Calculations with WC in FLEUR MaX-R8.1 gave the maximum atomic spin moment and density of states near the Fermi level of 6 crystals of space group Pmm2 that contain copper, which are collected in the table. Structural relaxation had been carried out earlier with PBEsol, not with the method of these calculations.

\begin{tabular}{lrr}
\hline
crystal & max. spin moment of an atom (μB) & DOS within 0.2 eV of the Fermi level (states/eV per atom) \\
\hline
VCuTeSe & 1.85 & 0.45 \\
VCuSeS & 1.76 & 0.40 \\
Co3Ni3Cu2 & 1.68 & 1.07 \\
CoCuAg2 & 1.66 & 0.94 \\
CoCu3 & 1.44 & 0.84 \\
CoCuRu2 & 1.29 & 1.20 \\
\hline
\end{tabular}

- The maximum atomic spin moment ranges from 1.29 μB for CoCuRu2 to 1.85 μB for VCuTeSe.
- A larger maximum atomic spin moment mostly goes together with a lower density of states near the Fermi level in this table.
- Compared with CoCu3, Co3Ni3Cu2 has a larger maximum atomic spin moment, 1.68 μB against 1.44 μB. Its density of states near the Fermi level, however, is higher: 1.07 states/eV per atom against 0.84 states/eV per atom.